## Densities of states near the Fermi level of crystals of two elements

Calculated values of densities of states near the Fermi level for 15 crystals of two elements follow. Method: PW91. Program: VASP. The crystal structures were relaxed beforehand with PBE. Mean atomic masses follow from the formulas, not from the calculations.

| crystal | DOS within 0.2 eV of the Fermi level (states/eV per atom) | mean atomic mass (u) |
|---|---|---|
| Au7W (Im-3m) | 1.3 | 195.3 |
| Pt2Ge (P-62m) | 0.2 | 154.3 |
| W3Mo2 (Fmmm) | 0.5 | 148.7 |
| Ta2Si (I4/mcm) | 0.6 | 130.0 |
| Ba3N (P6_3/mcm) | 0.8 | 106.5 |
| Sc2Pb (P6_3/mmc) | 1.7 | 99.0 |
| Sc2Tl (P6_3/mmc) | 1.5 | 98.1 |
| HfN (NiAs type) | 0.3 | 96.2 |
| WP2 (Cmc2_1) | 0.2 | 81.9 |
| Ga4Ge3 (C2/m) | 0.4 | 71.0 |
| Sc2In (P6_3/mmc) | 1.4 | 68.2 |
| PdSi (Pnma) | 0.3 | 67.3 |
| Si4Ge3 (C2/m) | 0.3 | 47.2 |
| VSi2 (P6_422) | 0.6 | 35.7 |
| TiSi2 (Cmcm) | 0.3 | 34.7 |

Sc2In and PdSi have nearly the same mean atomic mass (68.2 u and 67.3 u) but clearly different density of states near the Fermi level (1.4 states/eV per atom and 0.3 states/eV per atom). In this table, the density of states near the Fermi level does not follow the mean atomic mass in any clear way.